This table collects calculated band gaps for 9 crystals that contain rhenium. The method throughout is WC, and the program is Quantum ESPRESSO. Before these calculations, the structures had been relaxed with another method, PBEsol. Unlike the other columns, the mean atomic mass was not calculated but simply taken from the formula.

| crystal | structure | mean atomic mass (u) | band gap (eV) |
|---|---|---|---|
| Mg3ReH7 | P6_3/mmc | 24.20 | 2.562 |
| Sr2LiReO6 | I4/m | 46.44 | 1.970 |
| Ba2LiReO6 | Fm-3m | 56.38 | 1.884 |
| Ca3ReH7 | P6_3/mmc | 28.50 | 1.345 |
| Sr3ReH7 | P6_3/mmc | 41.47 | 0.815 |
| Ba3ReH7 | P6_3/mmc | 55.02 | 0.377 |
| ReW3O12 | P4/mmm | 58.11 | 0.000 |
| CaReBiSb | I4/mmm | 139.26 | 0.000 |
| Fe3ReN | Pm-3m | 73.55 | 0.000 |

The values Mg3ReH7 2.562 eV, Ca3ReH7 1.345 eV, Sr3ReH7 0.815 eV, Ba3ReH7 0.377 eV show the band gap decreasing steadily as one element is replaced by the next heavier member of its group. As a rule, crystals with a higher mean atomic mass have a smaller band gap, though the tendency is not strict. Sr2LiReO6 and Ca3ReH7 show an exception. The mean atomic mass is higher for Sr2LiReO6 (46.44 u, against 28.50 u for Ca3ReH7), yet the band gap of Sr2LiReO6 is larger: 1.970 eV against 1.345 eV.